### Table of mean nearest-neighbour distance, minimum optical phonon frequency and maximum zone-centre phonon frequency without LO shift for crystals of three elements

The table below lists the mean nearest-neighbour distance, minimum optical phonon frequency and maximum zone-centre phonon frequency without LO shift of 17 crystals of three elements. I calculated all values with bond-order in LAMMPS.

```json
[
  {"crystal": "ZnCd4Te5", "structure": "R3m", "mean nearest-neighbour distance (Å)": 2.7451, "min. optical phonon at Γ (cm⁻¹)": 27.84, "max. phonon at Γ, no LO shift (cm⁻¹)": 220.77},
  {"crystal": "Cd5Te4Se", "structure": "R3m", "mean nearest-neighbour distance (Å)": 2.7437, "min. optical phonon at Γ (cm⁻¹)": 27.72, "max. phonon at Γ, no LO shift (cm⁻¹)": 208.26},
  {"crystal": "ZnCd2Te3", "structure": "I-4m2", "mean nearest-neighbour distance (Å)": 2.7190, "min. optical phonon at Γ (cm⁻¹)": 59.94, "max. phonon at Γ, no LO shift (cm⁻¹)": 233.73},
  {"crystal": "Cd3Te2Se", "structure": "P3m1", "mean nearest-neighbour distance (Å)": 2.7060, "min. optical phonon at Γ (cm⁻¹)": 41.09, "max. phonon at Γ, no LO shift (cm⁻¹)": 210.84},
  {"crystal": "ZnCd3Te4", "structure": "P-43m", "mean nearest-neighbour distance (Å)": 2.7052, "min. optical phonon at Γ (cm⁻¹)": 71.57, "max. phonon at Γ, no LO shift (cm⁻¹)": 219.91},
  {"crystal": "ZnCd2Te3", "structure": "Imm2", "mean nearest-neighbour distance (Å)": 2.6857, "min. optical phonon at Γ (cm⁻¹)": 61.23, "max. phonon at Γ, no LO shift (cm⁻¹)": 233.47},
  {"crystal": "ZnCd2Te3", "structure": "Cmc2_1", "mean nearest-neighbour distance (Å)": 2.6856, "min. optical phonon at Γ (cm⁻¹)": 46.16, "max. phonon at Γ, no LO shift (cm⁻¹)": 231.73},
  {"crystal": "Cd2TeSe", "structure": "P-4m2", "mean nearest-neighbour distance (Å)": 2.6753, "min. optical phonon at Γ (cm⁻¹)": 80.02, "max. phonon at Γ, no LO shift (cm⁻¹)": 218.42},
  {"crystal": "ZnCdTe2", "structure": "P3m1", "mean nearest-neighbour distance (Å)": 2.6666, "min. optical phonon at Γ (cm⁻¹)": 62.19, "max. phonon at Γ, no LO shift (cm⁻¹)": 225.39},
  {"crystal": "ZnCdTe2", "structure": "R3m", "mean nearest-neighbour distance (Å)": 2.6648, "min. optical phonon at Γ (cm⁻¹)": 62.15, "max. phonon at Γ, no LO shift (cm⁻¹)": 225.89},
  {"crystal": "Cd2TeSe", "structure": "P3m1", "mean nearest-neighbour distance (Å)": 2.6634, "min. optical phonon at Γ (cm⁻¹)": 55.91, "max. phonon at Γ, no LO shift (cm⁻¹)": 214.77},
  {"crystal": "Zn2CdTe3", "structure": "C222_1", "mean nearest-neighbour distance (Å)": 2.6500, "min. optical phonon at Γ (cm⁻¹)": 61.98, "max. phonon at Γ, no LO shift (cm⁻¹)": 238.58},
  {"crystal": "Cd3TeSe2", "structure": "Cmc2_1", "mean nearest-neighbour distance (Å)": 2.6493, "min. optical phonon at Γ (cm⁻¹)": 48.46, "max. phonon at Γ, no LO shift (cm⁻¹)": 222.54},
  {"crystal": "Cd3TeSe2", "structure": "P3m1", "mean nearest-neighbour distance (Å)": 2.6414, "min. optical phonon at Γ (cm⁻¹)": 46.31, "max. phonon at Γ, no LO shift (cm⁻¹)": 219.01},
  {"crystal": "Cd4TeSe3", "structure": "P3m1", "mean nearest-neighbour distance (Å)": 2.6343, "min. optical phonon at Γ (cm⁻¹)": 38.53, "max. phonon at Γ, no LO shift (cm⁻¹)": 221.18},
  {"crystal": "Cd6TeSe5", "structure": "Cm", "mean nearest-neighbour distance (Å)": 2.6271, "min. optical phonon at Γ (cm⁻¹)": 47.72, "max. phonon at Γ, no LO shift (cm⁻¹)": 226.24},
  {"crystal": "Zn4CdTe5", "structure": "R3m", "mean nearest-neighbour distance (Å)": 2.6249, "min. optical phonon at Γ (cm⁻¹)": 32.39, "max. phonon at Γ, no LO shift (cm⁻¹)": 236.21}
]
```

The minimum optical phonon frequency ranges from 27.72 cm⁻¹ for Cd5Te4Se to 80.02 cm⁻¹ for Cd2TeSe (P-4m2). There is no clear tendency linking the minimum optical phonon frequencies and the maximum zone-centre phonon frequencies without LO shift of these crystals.